Here 6 crystals that contain boron are listed with density of states near the Fermi level and Fermi velocity. These values were calculated in SIESTA with PBE. Relaxation of the structures was done separately, with PBEsol. The mean atomic mass is not a calculated result. It follows from the formula.

```
crystal  structure  DOS within 0.2 eV of the Fermi level (states/eV per atom)  mean Fermi velocity (×10⁵ m/s)  mean atomic mass (u)
WMoB          P3m1                                                       0.40                             5.8                  96.9
WB            Cmcm                                                       0.39                             6.7                  97.3
CoNiB2        Amm2                                                       0.52                             3.3                  34.8
VMnB2         Amm2                                                       0.64                             2.8                  31.9
Mo2BAs       P-6m2                                                       0.38                             4.3                  69.4
MgB2        P6/mmm                                                       0.23                             8.4                  15.3
```

Crystals with a higher density of states near the Fermi level mostly have a lower Fermi velocity. The rule has exceptions. The tendency fails for WMoB and Mo2BAs. The density of states near the Fermi level is 0.40 states/eV per atom for WMoB and 0.38 states/eV per atom for Mo2BAs. The Fermi velocity is 5.8 ×10⁵ m/s for WMoB and 4.3 ×10⁵ m/s for Mo2BAs, so that of WMoB is higher. At 8.4 ×10⁵ m/s, MgB2 has the highest Fermi velocity in the table. At the other end stands VMnB2, with 2.8 ×10⁵ m/s.